For 12 crystals of space group I4_1/amd we calculated the formation energy, volume per atom and band gap with optB88-vdW in SIESTA, and the table collects the results. The mean atomic mass is not a calculated result. It follows directly from the formula.

```json
[
  {"crystal": "IrO2", "formation energy (eV/atom)": -0.8222, "volume per atom (Å³)": 12.29, "band gap (eV)": 0.0, "mean atomic mass (u)": 74.7},
  {"crystal": "ZnCdO2", "formation energy (eV/atom)": -1.5588, "volume per atom (Å³)": 11.71, "band gap (eV)": 0.0, "mean atomic mass (u)": 52.4},
  {"crystal": "MgZnO2", "formation energy (eV/atom)": -2.4922, "volume per atom (Å³)": 9.81, "band gap (eV)": 2.0, "mean atomic mass (u)": 30.4},
  {"crystal": "CaZnO2", "formation energy (eV/atom)": -2.6253, "volume per atom (Å³)": 11.96, "band gap (eV)": 2.5, "mean atomic mass (u)": 34.4},
  {"crystal": "ScVO4", "formation energy (eV/atom)": -3.2434, "volume per atom (Å³)": 11.94, "band gap (eV)": 2.5, "mean atomic mass (u)": 26.6},
  {"crystal": "BiVO4", "formation energy (eV/atom)": -2.2026, "volume per atom (Å³)": 14.95, "band gap (eV)": 2.7, "mean atomic mass (u)": 54.0},
  {"crystal": "YVO4", "formation energy (eV/atom)": -3.3866, "volume per atom (Å³)": 13.51, "band gap (eV)": 2.8, "mean atomic mass (u)": 34.0},
  {"crystal": "LaVO4", "formation energy (eV/atom)": -3.3457, "volume per atom (Å³)": 15.47, "band gap (eV)": 2.9, "mean atomic mass (u)": 42.3},
  {"crystal": "ScAsO4", "formation energy (eV/atom)": -2.4465, "volume per atom (Å³)": 11.91, "band gap (eV)": 3.1, "mean atomic mass (u)": 30.6},
  {"crystal": "HfO2", "formation energy (eV/atom)": -3.9105, "volume per atom (Å³)": 14.22, "band gap (eV)": 4.3, "mean atomic mass (u)": 70.2},
  {"crystal": "ZrSiO4", "formation energy (eV/atom)": -3.3902, "volume per atom (Å³)": 11.16, "band gap (eV)": 4.5, "mean atomic mass (u)": 30.6},
  {"crystal": "HfSiO4", "formation energy (eV/atom)": -3.4268, "volume per atom (Å³)": 10.96, "band gap (eV)": 5.2, "mean atomic mass (u)": 45.1}
]
```

In the series ScVO4 2.5 eV, YVO4 2.8 eV, LaVO4 2.9 eV we swap one element for the next one down its group, and each swap raises the band gap. In general, a larger band gap comes with a lower formation energy in this table, with some exceptions. ScAsO4 and ScVO4 go against the trend. ScAsO4 has the larger band gap of the two (3.1 eV versus 2.5 eV), but its formation energy of -2.4465 eV/atom is higher than the -3.2434 eV/atom we get for ScVO4. The 3 crystals that contain zinc have a mean band gap of 1.5 eV. For the rest, the mean is 3.1 eV.